## Crystals of space group I4/mcm: formation energy and maximum atomic spin moment

For 8 crystals of space group I4/mcm, the table gives the formation energy and maximum atomic spin moment that PBEsol calculations in SIESTA 5.4.2 yield.

| crystal | formation energy (eV/atom) | max. spin moment of an atom (μB) |
|---|---|---|
| Co2Pd | 0.506 | 1.9 |
| Co2Cu | 0.435 | 1.7 |
| Co2Ni | 0.259 | 1.7 |
| MnGe2 | -0.079 | 1.6 |
| FeGe2 | -0.110 | 1.4 |
| Fe5SiB2 | -0.435 | 1.9 |
| CaRuO3 | -1.981 | 0.3 |
| MgMnO3 | -2.195 | 2.4 |

The formation energy ranges from -2.195 eV/atom for MgMnO3 to 0.506 eV/atom for Co2Pd. The maximum atomic spin moment does not follow the formation energy in any clear way here.